### Computed density of states near the Fermi level and work function for single layers

The following table gives calculated values of density of states near the Fermi level and work function for 8 single layers. The calculations were carried out in GPAW at the PW91 level. The crystal structures were taken from an earlier relaxation with PBEsol.

```json
[
  {"crystal": "NbMoS4", "DOS within 0.2 eV of the Fermi level (states/eV per atom)": 0.485, "work function (eV)": 6.058},
  {"crystal": "HfSnSe4", "DOS within 0.2 eV of the Fermi level (states/eV per atom)": 0.191, "work function (eV)": 5.821},
  {"crystal": "TiTaSe2S2", "DOS within 0.2 eV of the Fermi level (states/eV per atom)": 0.790, "work function (eV)": 5.691},
  {"crystal": "TiSeS", "DOS within 0.2 eV of the Fermi level (states/eV per atom)": 0.204, "work function (eV)": 5.527},
  {"crystal": "TaSnSe4", "DOS within 0.2 eV of the Fermi level (states/eV per atom)": 0.269, "work function (eV)": 5.237},
  {"crystal": "Hf3NbSe8", "DOS within 0.2 eV of the Fermi level (states/eV per atom)": 0.369, "work function (eV)": 5.138},
  {"crystal": "Hf3TaSe8", "DOS within 0.2 eV of the Fermi level (states/eV per atom)": 0.337, "work function (eV)": 5.011},
  {"crystal": "ReMoS4", "DOS within 0.2 eV of the Fermi level (states/eV per atom)": 0.498, "work function (eV)": 4.532}
]
```

The density of states near the Fermi level spans a range from 0.191 states/eV per atom for HfSnSe4 up to 0.790 states/eV per atom for TiTaSe2S2. No evident connection between the density of states near the Fermi level and the work function can be read from the table. The mean density of states near the Fermi level amounts to 0.494 states/eV per atom among the 4 crystals that contain sulfur and to 0.291 states/eV per atom among the remaining ones.